Below are 10 crystals of three elements with their band gap and mean nearest-neighbour distance, all calculated with MS2 using GPAW.

| crystal | band gap (eV) | mean nearest-neighbour distance (Å) |
|---|---|---|
| AlCoCu (I4mm) | 0.00 | 2.4360 |
| InBN2 (P-4m2) | 0.91 | 1.7739 |
| HfPtSi (half-Heusler) | 1.33 | 2.6172 |
| Hf3CN2 (P-3m1) | 0.00 | 2.2659 |
| ZrRhAs (half-Heusler) | 1.34 | 2.6209 |
| SiGe2Sn (P3m1) | 0.00 | 2.4776 |
| TiRhAs (half-Heusler) | 1.09 | 2.5315 |
| HfRhAs (half-Heusler) | 0.48 | 2.6067 |
| Zn5HgS6 (Pm) | 1.63 | 2.3490 |
| MgZnSe2 (P4/mmm) | 0.00 | 2.6868 |

Sorting by band gap does not sort the crystals by mean nearest-neighbour distance in any clear way. Across TiRhAs 1.09 eV, ZrRhAs 1.34 eV, HfRhAs 0.48 eV, where one element moves down its group, the band gap shows no steady trend.